Table of elemental crystals with their density and volume per atom

I calculated the density and volume per atom for 8 elemental crystals with PBE0, using VASP, and put the results in the table below.

| crystal | structure | density (g/cm³) | volume per atom (Å³) |
|---|---|---|---|
| Sr | bcc | 2.5 | 57.75 |
| Al | C2/m | 2.7 | 16.31 |
| Sb | P2_1/m | 6.8 | 29.92 |
| Sn | bcc | 7.0 | 28.16 |
| Sb | hcp | 8.0 | 25.37 |
| Ta | bcc | 16.4 | 18.28 |
| W | bcc | 19.5 | 15.68 |
| Pt | bcc | 21.1 | 15.35 |

- The density and the volume per atom tend to move in opposite directions here. Where the density is higher, the volume per atom is usually smaller.
- Sn and Al go against it. The density of Sn is higher than that of Al (7.0 g/cm³ and 2.7 g/cm³), but the volume per atom of Sn is larger: 28.16 Å³ compared with 16.31 Å³.
- Heavier atoms are what make Sn denser than Al: a mean atomic mass of 118.71 u versus 26.98 u. That outweighs the larger volume per atom of Sn, since density is just mean atomic mass over volume per atom.